The following density and volume per atom values were obtained from VASP 6.6.1 calculations with HSE06. The set comprised 8 crystals of space group P3m1 that contain tellurium. The mean atomic mass listed was obtained from the formula of each crystal.

```
crystal,density (g/cm³),volume per atom (Å³),mean atomic mass (u)
HgCdTe2,6.666,35.39,142
MgHg2Te3,6.425,34.82,135
MgCd2Te3,5.030,34.77,105
MgBeHg2Te4,6.192,31.68,118
MgBeCd2Te4,5.047,31.61,96
MgZn2Te3,4.883,30.48,90
MgZn2BeTe4,4.928,28.41,84
AlAgTe2,6.027,26.86,98
```

The volume per atom ranged from 26.86 Å³ for AlAgTe2 to 35.39 Å³ for HgCdTe2. In most cases, the crystals with the higher mean atomic mass also showed the larger volume per atom. AlAgTe2 and MgZn2Te3 went against this trend. AlAgTe2 had the higher mean atomic mass of the two (98 u against 90 u), yet its volume per atom was smaller: 26.86 Å³ against 30.48 Å³. The 3 crystals that contain mercury had a mean volume per atom of 33.96 Å³, the others one of 30.43 Å³. Down the series MgZn2Te3 30.48 Å³, MgCd2Te3 34.77 Å³, MgHg2Te3 34.82 Å³, only one element changed, and the volume per atom went up with each step.